**Table of mean nearest-neighbour distance and ionisation energy for films that contain oxygen**

The following table gives mean nearest-neighbour distance and ionisation energy for 7 films that contain oxygen, as calculated by the unnamed code at the HSE06 level.

\begin{tabular}{lrrrr}
\hline
crystal & crystal structure & film & mean nearest-neighbour distance (Å) & ionisation energy (eV) \\
\hline
Ba2ZrO4(100) & I4/mmm & 8.3 Å & 2.216 & 4.6 \\
Ba4P2O(110) & Cmce & 16.2 Å & 2.810 & 2.8 \\
AlCuO2(10-10) & P6\_3/mmc & 9.9 Å & 1.851 & 5.5 \\
MgSiO3(110) & Cmcm & 5.2 Å & 1.750 & 7.8 \\
AlAgO2(10-10) & P6\_3/mmc & 7.5 Å & 1.928 & 5.8 \\
SrZnO2(100) & Pnma & 8.7 Å & 2.027 & 5.9 \\
Li2O(311) & antifluorite & 13.8 Å & 1.881 & 5.1 \\
\hline
\end{tabular}

The data show a general tendency for mean nearest-neighbour distance to fall as ionisation energy rises. One exception: ionisation energy is 5.9 eV for SrZnO2(100) and 5.5 eV for AlCuO2(10-10), while mean nearest-neighbour distance is 2.027 Å for SrZnO2(100) and 1.851 Å for AlCuO2(10-10), so the mean nearest-neighbour distance of SrZnO2(100) is larger despite its higher ionisation energy. The highest ionisation energy in the table is that of MgSiO3(110) (7.8 eV), the lowest that of Ba4P2O(110) (2.8 eV).